### Density, minimum optical phonon frequency and elastic constant C12 of crystals of space group Fm-3m that contain molybdenum

The density, minimum optical phonon frequency and elastic constant C12 shown here were calculated for 11 crystals of space group Fm-3m that contain molybdenum with UPET at the PET-OMat-S level.

```
crystal	density (g/cm³)	min. optical phonon at Γ (cm⁻¹)	C12 (GPa)
Au7Mo	17.064	53.8	123.6
Mo3Te	10.220	-72.8	159.2
VMo3	9.284	214.9	151.3
NiMoPb2O6	8.611	-122.2	107.4
AlMo3	8.429	161.8	195.3
Cd6Mo	8.264	39.8	52.5
Ba2MnMoO6	6.083	98.1	86.1
Sr2MoPbO6	5.971	-199.4	43.1
WMoO6	5.525	-182.3	38.4
CrMoSe6	4.481	-181.7	24.8
VMoCl2F6	3.880	73.5	50.8
```

AlMo3 has the highest elastic constant C12 in the table (195.3 GPa), and CrMoSe6 has the lowest elastic constant C12 (24.8 GPa). A higher density tends to come with a higher elastic constant C12.

Compare Au7Mo and AlMo3. With 17.064 g/cm³, the density of Au7Mo is higher than the 8.429 g/cm³ of AlMo3, yet its elastic constant C12, 123.6 GPa, is lower than 195.3 GPa. The density hardly separates AlMo3 (8.429 g/cm³) from Cd6Mo (8.264 g/cm³), while the elastic constant C12 does, with 195.3 GPa against 52.5 GPa. In the table, a negative phonon frequency stands for an imaginary one. Such a mode shows that the structure is unstable as given.